The table lists the mean nearest-neighbour distance and density of 13 crystals of space group P-3m1. All values were calculated with LDA in GPAW.

| crystal | mean nearest-neighbour distance (Å) | density (g/cm³) |
|---|---|---|
| MgBe2As2 | 2.361 | 4.2 |
| Pb3SeS2 | 2.937 | 8.2 |
| ZrSnTe4 | 2.888 | 6.9 |
| Sn3SeS2 | 2.862 | 5.8 |
| Ti3NbAl2C2 | 2.276 | 4.9 |
| Si2C | 1.984 | 2.6 |
| Bi2SbSe3 | 2.969 | 8.4 |
| NaAg2Au2P4 | 2.384 | 7.0 |
| HfSeS | 2.552 | 7.3 |
| HfTiS4 | 2.453 | 5.2 |
| CaCd2P2 | 2.637 | 5.2 |
| CuAg5Sn6 | 2.712 | 8.7 |
| Ge3SeS2 | 2.669 | 5.2 |

At 8.7 g/cm³, the density of CuAg5Sn6 is the highest in the set. At 2.6 g/cm³, that of Si2C is the lowest. Crystals with a higher density tend to have a larger mean nearest-neighbour distance. NaAg2Au2P4 runs against this tendency when compared with Ge3SeS2. Its density is higher, with 7.0 g/cm³ as opposed to 5.2 g/cm³. Its mean nearest-neighbour distance, however, is smaller, with 2.384 Å as opposed to 2.669 Å. The comparison of HfSeS with Sn3SeS2 gives a further counterexample. Although HfSeS has a higher density than Sn3SeS2 (7.3 g/cm³ against 5.8 g/cm³), its mean nearest-neighbour distance is smaller (2.552 Å against 2.862 Å).